Here are the calculated effective hole mass and band gap for 10 crystals of space group I-42m, obtained with HSE06 in VASP.

| crystal | hole mass (mₑ) | band gap (eV) |
|---|---|---|
| Mg2AlCuSe4 | 0.8 | 2.75 |
| Mg2AlCuTe4 | 0.6 | 2.52 |
| Zn2GaAgSe4 | 0.4 | 1.80 |
| CdCu2I4 | 0.6 | 2.66 |
| GaCd2CuS4 | 0.8 | 1.92 |
| Mg2AlCuS4 | 1.4 | 3.52 |
| Mg2ScCuS4 | 1.6 | 3.23 |
| Zr3TiO8 | 1.6 | 5.18 |
| GaAgHg2Se4 | 0.2 | 0.58 |
| Al2CuAgTe4 | 0.3 | 1.47 |

The band gap is largest for Zr3TiO8 (5.18 eV) and smallest for GaAgHg2Se4 (0.58 eV). On the whole, the band gap is larger where the effective hole mass is larger. GaCd2CuS4 and CdCu2I4 go against this. The effective hole mass of GaCd2CuS4 is larger (0.8 mₑ against 0.6 mₑ), but its band gap is smaller (1.92 eV against 2.66 eV).